## Calculated net spin moments per atom for crystals of space group P2/m that contain oxygen

The table lists the net spin moments per atom of 13 crystals of space group P2/m that contain oxygen, calculated with PBE in VASP. The mean atomic mass is not a result of the calculations but follows directly from the chemical formula.

| crystal | net moment per atom (μB) | mean atomic mass (u) |
|---|---|---|
| Gd4SeSO4 | 2.800 | 80.40 |
| Li2VGaO4 | 0.250 | 24.82 |
| TiNb2RuO8 | 0.041 | 38.56 |
| MnNiO2 | 0.000 | 36.41 |
| NbV2WO8 | 0.340 | 42.22 |
| Hf2TiTaO8 | 0.034 | 59.48 |
| Li4MnCo3O8 | 0.373 | 24.22 |
| Hf2TiVO8 | 0.083 | 48.65 |
| Mg7CuO8 | 0.062 | 22.60 |
| Ti3TaO8 | 0.072 | 37.71 |
| Mg5CuO6 | 0.083 | 23.42 |
| Hf2TiNbO8 | 0.030 | 52.15 |
| LiFe2AgO4 | 1.207 | 36.31 |

Gd4SeSO4 has the largest net spin moment per atom in the table (2.800 μB), and MnNiO2 the smallest net spin moment per atom (0.000 μB). Sorting the crystals by net spin moment per atom does not produce any clear ordering in mean atomic mass. The net spin moment per atom does not change monotonically along Hf2TiVO8 0.083 μB, Hf2TiNbO8 0.030 μB, Hf2TiTaO8 0.034 μB, although only one element is replaced by the next one down its group.